The following table contains calculated values: the minimum optical phonon frequency, maximum zone-centre phonon frequency without LO shift and density of states near the Fermi level of 11 crystals of two elements, obtained with r2SCAN in VASP.

```
crystal     structure  min. optical phonon at Γ (cm⁻¹)  max. phonon at Γ, no LO shift (cm⁻¹)  DOS within 0.2 eV of the Fermi level (states/eV per atom)
FeSi2          P4/mmm                            237.7                                561.50                                                       0.34
CrNi4            I4/m                            207.5                                289.05                                                       1.19
MnFe          WC type                            204.7                                252.64                                                       1.13
IrSn2        fluorite                            144.2                                150.46                                                       0.40
W2Mo3            Fmmm                             88.1                                255.42                                                       0.50
Cd2Pb    antifluorite                             77.2                                 88.13                                                       0.29
BaAl4          I4/mmm                             73.9                                329.29                                                       0.26
YAu2           I4/mmm                             72.2                                166.90                                                       0.35
In3Cu2          P-3m1                             70.8                                169.98                                                       0.36
TiSn         P6_3/mmc                             59.6                                275.53                                                       0.43
SnSb           P6/mmm                             32.0                                125.55                                                       0.49
```

The density of states near the Fermi level ranges from 0.26 states/eV per atom for BaAl4 to 1.19 states/eV per atom for CrNi4. Knowing the minimum optical phonon frequency of a crystal in this table does not allow a reliable estimate of its density of states near the Fermi level.